# Computed elastic constant C12 and c-axis Drude plasma energy for a set of crystals of three elements

Using VASP with PBEsol, I calculated the elastic constant C12 and c-axis Drude plasma energy of 11 crystals of three elements, and these are the values.

| crystal | structure | C12 (GPa) | c-axis Drude plasma energy (eV) |
|---|---|---|---|
| InCuPb2 | P4/mmm | 55.12 | 8.40 |
| SrFe2As2 | I4/mmm | 61.84 | 2.99 |
| CoAuSn4 | P4/mmm | 78.00 | 5.15 |
| TiAlAg | I4mm | 78.98 | 3.43 |
| NbAl3Ni2 | P4/mmm | 103.74 | 4.93 |
| CdAg2Au | P-3m1 | 108.79 | 7.96 |
| Ta2AsP | P-6m2 | 115.84 | 2.44 |
| Hf3C2N | P-3m1 | 128.00 | 4.51 |
| Al2CuRu3 | P-3m1 | 156.23 | 4.20 |
| AlCuAu2 | I-4m2 | 174.46 | 5.43 |
| WMoC | R3m | 188.88 | 5.30 |

There is no clear pattern connecting the elastic constant C12 with the c-axis Drude plasma energy in these data. WMoC has the highest elastic constant C12 in the table (188.88 GPa), and InCuPb2 has the lowest elastic constant C12 (55.12 GPa).